**Calculated effective electron mass, minimum direct gap and volume per atom of crystals of space group R3m**

The following 12 crystals of space group R3m are shown with effective electron mass, minimum direct gap and volume per atom. The calculations used r2SCAN and were run in VASP 6.6.1.

```
crystal	electron mass (mₑ)	minimum direct gap (eV)	volume per atom (Å³)
Al2O3	0.38	5.085	9.014
NaYBr2Cl2	1.70	4.328	27.852
HfGeO3	0.64	4.074	13.916
AgNO3	0.89	2.600	12.142
Mg5Te4S	0.28	2.467	31.299
Be4CdS5	0.71	2.301	16.370
BaSbH	0.39	1.321	30.802
KGeI3	0.35	1.177	43.935
ZrSi4C5	0.34	0.967	11.481
Al5Sb2As2P	0.36	0.966	24.912
CuSiAsS	0.25	0.635	19.005
Ga3In2As4P	0.04	0.383	24.498
```

Most pairs of crystals follow one pattern. The one with the larger minimum direct gap also has the larger effective electron mass. One exception is Al2O3 against AgNO3. Al2O3 has the larger minimum direct gap (5.085 eV against 2.600 eV), but its effective electron mass is smaller: 0.38 mₑ against 0.89 mₑ. Mg5Te4S and Al5Sb2As2P break the tendency too. Mg5Te4S has the larger minimum direct gap, 2.467 eV against 0.966 eV. Yet its effective electron mass is smaller: 0.28 mₑ against 0.36 mₑ. The minimum direct gap ranges from 0.383 eV for Ga3In2As4P to 5.085 eV for Al2O3.